Table of band gap on the k-point mesh, volume per atom and net spin moment per atom for crystals that contain manganese

For this table I ran VASP 6.6.1 with PBE+U on 10 crystals that contain manganese and took their band gap on the k-point mesh, volume per atom and net spin moment per atom from the output. A gap below 0.1 eV counts as zero.

```
crystal     structure  gap on the k-point mesh (eV)  volume per atom (Å³)  net moment per atom (μB)
Mn5HgO8         F-43m                          0.00                  12.3                     1.500
Mn7HgO12          R-3                          0.00                  10.6                     1.350
MnCrCuO4         Imma                          0.14                  11.1                     0.857
Mn3Cu2BiO8       P31c                          0.00                  12.4                     0.714
NaMnF4         P2_1/c                          2.17                  13.6                     0.667
RbMnF5         Pmc2_1                          2.31                  16.6                     0.429
CsRb2MnF6         P-1                          1.72                  20.9                     0.400
K2MnCrF10      Pmc2_1                          1.80                  15.6                     0.357
K2MnSe2O7     P-42_1m                          1.86                  18.8                     0.000
Ba2ZrMnO6       Fm-3m                          1.69                  13.5                     0.000
```

Where the band gap on the k-point mesh is larger, the volume per atom is mostly larger as well. One case that goes against this is NaMnF4 and CsRb2MnF6: NaMnF4 has the larger band gap on the k-point mesh of the two (2.17 eV against 1.72 eV), yet its volume per atom of 13.6 Å³ is smaller than the 20.9 Å³ of CsRb2MnF6.

I see this again for MnCrCuO4 against Mn3Cu2BiO8. The values of 0.14 eV and 0.00 eV make MnCrCuO4 the one with the larger band gap on the k-point mesh, whereas its volume per atom, at 11.1 Å³, is smaller than the value for Mn3Cu2BiO8, 12.4 Å³. Although CsRb2MnF6 and Ba2ZrMnO6 are about level in band gap on the k-point mesh, at 1.72 eV and 1.69 eV, they are well apart in volume per atom, at 20.9 Å³ and 13.5 Å³. Among the 6 crystals that contain oxygen, the mean volume per atom is 13.1 Å³, compared with 16.7 Å³ for the remaining ones. CsRb2MnF6 comes out on top in volume per atom at 20.9 Å³, while Mn7HgO12 sits at the bottom with 10.6 Å³.

Whether all these crystals can be made is not something these calculations reveal, and some of them exist only on paper.